We calculated the volume per atom, elastic constant C11 and Young's modulus of 14 crystals that contain selenium with PET-OMat-S+D3(BJ) in UPET, and the table collects the results.

```
crystal     structure  volume per atom (Å³)  C11 (GPa)  Young's modulus (GPa)
MoTeSe          P-6m2                21.837     146.70                  86.21
Zn2BeSeS2        P3m1                18.616     125.45                  94.39
Sn3SeS5          P3m1                23.192     124.65                  48.17
CaMg2Se3        P-3m1                21.658     114.81                 104.66
TiSnSe2S2        P3m1                22.168     111.08                  43.50
Ca6SeS5         P-62m                23.194     101.38                  93.07
Al2In2Se3S       P3m1                25.750      80.68                  44.64
Hg2SeS          P-4m2                27.692      80.19                  42.68
Cd2SeS           P3m1                26.908      73.43                  40.04
Mg6Te2Se3S       P3m1                27.407      65.66                  33.34
Cd2SeS          I-42d                26.882      65.19                  41.76
In8TeSe6S         R3m                29.734      62.85                  37.23
Mg3Te2Se         P3m1                30.503      60.23                  31.88
In8Te4Se3S       P3m1                31.780      55.24                  34.60
```

The highest elastic constant C11 belongs to MoTeSe, at 146.70 GPa. The lowest belongs to In8Te4Se3S, at 55.24 GPa. A larger volume per atom tends to go with a lower elastic constant C11 in this table.

Hg2SeS and Cd2SeS (I-42d) go against this tendency: Hg2SeS has the larger volume per atom (27.692 Å³ against 26.882 Å³), yet its elastic constant C11, 80.19 GPa, is higher than that of Cd2SeS (I-42d), 65.19 GPa. A mean elastic constant C11 of 66.26 GPa holds for the 3 crystals that contain indium, against 97.16 GPa for the rest.